The maximum atomic spin moment, change in volume per atom and distance to the site's neighbours given here for 6 magnesium-doped crystals are calculated values, obtained with r2SCAN+rVV10 in the unnamed code.

| crystal | crystal structure | defect | max. spin moment of an atom (μB) | change in volume (%) | mean distance to neighbours (Å) |
|---|---|---|---|---|---|
| MnAl2FeRh4 | P4/mmm | Mg-doped, cell of 32 atoms | 3.91 | 0.1 | 2.62 |
| Fe | bcc | Mg-doped, cell of 32 atoms | 2.79 | 1.2 | 2.54 |
| YTaO4 | C2/c | Mg-doped, cell of 24 atoms | 0.16 | −2.0 | 2.33 |
| MnNiF6 | R-3 | Mg-doped, cell of 32 atoms | 2.64 | 1.0 | 1.96 |
| CsLiMoO4 | F-43m | Mg-doped, cell of 28 atoms | 0.11 | 2.5 | 1.90 |
| Ba2CuO2F | R-3m | Mg-doped, cell of 42 atoms | 0.05 | 0.9 | 1.88 |

A general tendency is observed for the distance to the site's neighbours and the maximum atomic spin moment to rise together. The tendency is not followed by Mg-doped YTaO4 and Mg-doped MnNiF6. Although the distance to the site's neighbours of Mg-doped YTaO4 is larger (2.33 Å against 1.96 Å), its maximum atomic spin moment is smaller than that of Mg-doped MnNiF6 (0.16 μB against 2.64 μB). The mean distance to the site's neighbours is 2.04 Å among the 3 crystals that contain oxygen and 2.37 Å among the others. The distance to the site's neighbours ranges from 1.88 Å for Mg-doped Ba2CuO2F to 2.62 Å for Mg-doped MnAl2FeRh4.